**The longitudinal speed of sound, minimum optical phonon frequency and transverse speed of sound of crystals that contain antimony**

The following table gathers calculated longitudinal speed of sound, minimum optical phonon frequency and transverse speed of sound for 10 crystals that contain antimony. The calculations were performed in UPET at the PET-OMat-S level.

```
crystal,structure,longitudinal speed of sound (km/s),min. optical phonon at Γ (cm⁻¹),transverse speed of sound (km/s)
LiLaSb2O7,I-4m2,4.986,103.49,2.959
Ru3OsSb8,C2/m,4.784,66.49,2.767
GaAlSb2,R3m,4.301,47.78,2.490
MnCoSb6,C2/m,4.151,64.89,2.521
MnCrSbP,P3m1,4.048,153.63,2.427
Mg3Cu3Sb4,P-43m,3.476,10.65,1.224
Li2InSb,P4/mmm,3.470,62.55,1.902
GaIn2Sb3,P3m1,3.422,24.95,1.875
AuSnSb,P2_13,3.143,36.76,1.286
K4Sb3,Cmcm,2.948,32.41,1.725
```

The minimum optical phonon frequency ranges from 10.65 cm⁻¹ for Mg3Cu3Sb4 to 153.63 cm⁻¹ for MnCrSbP. The transverse speed of sound and the minimum optical phonon frequency broadly rise together: where the one is higher, the other is usually higher as well.

The tendency does not hold for Ru3OsSb8 and MnCrSbP. Although the transverse speed of sound of Ru3OsSb8 is higher (2.767 km/s as against 2.427 km/s), its minimum optical phonon frequency of 66.49 cm⁻¹ is lower than the 153.63 cm⁻¹ of MnCrSbP. Another case of this kind concerns GaIn2Sb3 and AuSnSb. Although the transverse speed of sound of GaIn2Sb3 is higher (1.875 km/s, as opposed to 1.286 km/s for AuSnSb), its minimum optical phonon frequency is lower, namely 24.95 cm⁻¹ against 36.76 cm⁻¹.